Calculated band gap, density and effective electron mass for crystals of three elements

The workflow computed band gap, density and effective electron mass for 6 crystals of three elements. It used PBE as the method and GPAW as the program. The results are collected in the following table.

| crystal | structure | band gap (eV) | density (g/cm³) | electron mass (mₑ) |
|---|---|---|---|---|
| LiMgP | P4/nmm | 1.54 | 1.82 | 0.434 |
| Tl3IrF6 | Fm-3m | 1.22 | 7.65 | 0.481 |
| AlPO4 | P3_221 | 5.55 | 2.45 | 0.513 |
| RuAsP | Pmn2_1 | 0.46 | 7.19 | 0.760 |
| MgCO3 | R-3c | 5.02 | 2.90 | 1.167 |
| Sc2CS | P3m1 | 1.29 | 2.78 | 1.207 |

The density and the band gap mostly move in opposite directions. Where the density is higher, the band gap is usually smaller. Tl3IrF6 and RuAsP are an example of an exception. Although the density of Tl3IrF6 is higher, at 7.65 g/cm³ against 7.19 g/cm³, its band gap is larger, at 1.22 eV against 0.46 eV. The band gap ranges from 0.46 eV for RuAsP to 5.55 eV for AlPO4.